## Crystals of three elements: elastic constant C13 and maximum zone-centre phonon frequency without LO shift

Calculated values of elastic constant C13 and maximum zone-centre phonon frequency without LO shift are tabulated for 8 crystals of three elements. The method is PET-OMat-S and the program UPET 0.3.1.

```
crystal  structure  C13 (GPa)  max. phonon at Γ, no LO shift (cm⁻¹)
LiScTa    P6_3/mmc         41                                   424
BaLi4N2   I4_1/amd         14                                   641
BaZrS3    P6_3/mmc         13                                   354
Co2CuAg      P-6m2         76                                   249
Hf4VN5        R-3m        172                                   545
GaInBi2       P3m1         18                                   158
Hg2SeS       I-42d         39                                   237
MnFe2Co       R-3m        −12                                   270
```

In this table the elastic constant C13 and the maximum zone-centre phonon frequency without LO shift show no clear relation. At 641 cm⁻¹, the maximum zone-centre phonon frequency without LO shift of BaLi4N2 is the highest in the table. That of GaInBi2, 158 cm⁻¹, is the lowest.